### Substitution energy and distance to the site's neighbours: calculated values for point defects in crystals that contain oxygen

For 12 point defects in crystals that contain oxygen, the substitution energy and distance to the site's neighbours were calculated with PBEsol in the unnamed plane-wave code. The results are listed in the table below.

```
crystal,crystal structure,defect,substitution energy (eV),mean distance to neighbours (Å)
MgVO3,Cmcm,"N-doped, cell of 40 atoms",3.149,1.5961
CaV2O5,Pmmn,"Cr-doped, cell of 32 atoms",1.795,1.7343
LiOsO3,R-3c,"Ni-doped, cell of 40 atoms",3.576,1.8606
Al3GaO6,Cm,"N-doped, cell of 30 atoms",5.036,1.9067
TiSiO4,C2,"Zr-doped, cell of 36 atoms",-0.358,1.9486
Ca2SnO4,Pbam,"V-doped, cell of 28 atoms",-1.616,1.9897
BaRuO3,R-3m,"F-doped, cell of 30 atoms",-0.683,2.1852
ThGeO4,I4_1/amd,"Ta-doped, cell of 36 atoms",6.146,2.2232
MgO2,Pa-3,"Na-doped, cell of 48 atoms",3.962,2.2637
SrCaIr3O8,R3m,"Cl-doped, cell of 26 atoms",1.963,2.3504
ZnWO4,P2/c,"Se-doped, cell of 24 atoms",3.890,2.3509
ZrTiPb2O6,Pmm2,"In-doped, cell of 40 atoms",1.127,2.6394
```

In this set of crystals, distance to the site's neighbours and substitution energy appear to be unrelated.